We computed net spin moment per atom and mean nearest-neighbour distance with r2SCAN in the unnamed code for 10 crystals that contain indium, and the table gives the results.

| crystal | structure | net moment per atom (μB) | mean nearest-neighbour distance (Å) |
|---|---|---|---|
| MnInNi2 | Heusler | 1.219 | 2.6100 |
| CrIn2TeO8 | Cmmm | 0.167 | 1.9365 |
| La2TiInO6 | R-3 | 0.100 | 2.1169 |
| Eu3In2O5F2 | I4/mmm | 1.740 | 2.2693 |
| In2NiO4 | spinel | 0.286 | 2.0548 |
| MnInNiRh | Pmmm | 1.206 | 2.6761 |
| InFe6Pb5 | Imm2 | 1.322 | 2.7323 |
| ErNbInC | P6_3mc | 0.750 | 2.4730 |
| In2CoNi | P4/mmm | 0.313 | 2.7021 |
| BaCaInRuO6 | F-43m | 0.300 | 2.1429 |

The net spin moment per atom runs from 0.100 μB for La2TiInO6 up to 1.740 μB for Eu3In2O5F2. On the whole, the mean nearest-neighbour distance follows the net spin moment per atom: a crystal with a larger net spin moment per atom usually has a larger mean nearest-neighbour distance. Look at Eu3In2O5F2 and In2CoNi to see that the rule is not strict: Eu3In2O5F2 has a larger net spin moment per atom (1.740 μB against 0.313 μB), but a smaller mean nearest-neighbour distance (2.2693 Å against 2.7021 Å).